Values of band gaps for 8 crystals of space group Pm that contain nitrogen are given below. They were calculated with GPAW at the RPBE level. Structures were taken from an earlier relaxation with PBE. Mean atomic masses are given from the formula and are not calculation results.

```
crystal     mean atomic mass (u)  band gap (eV)
Ga3InN4                       48            0.9
Ga3BSb4N8                     51            0.0
Si5GeP4N4                     28            0.0
Ga2In2AsN3                    61            0.0
YGa3N4                        44            1.2
Si5GeN8                       23            4.0
Si4GeSnN8                     30            2.7
Al2GaN3                       28            3.1
```

In most cases, the crystal with the larger band gap has the lower mean atomic mass. An exception: YGa3N4 has a larger band gap than Si5GeP4N4 (1.2 eV against 0.0 eV), yet its mean atomic mass of 44 u is higher than the 28 u of Si5GeP4N4.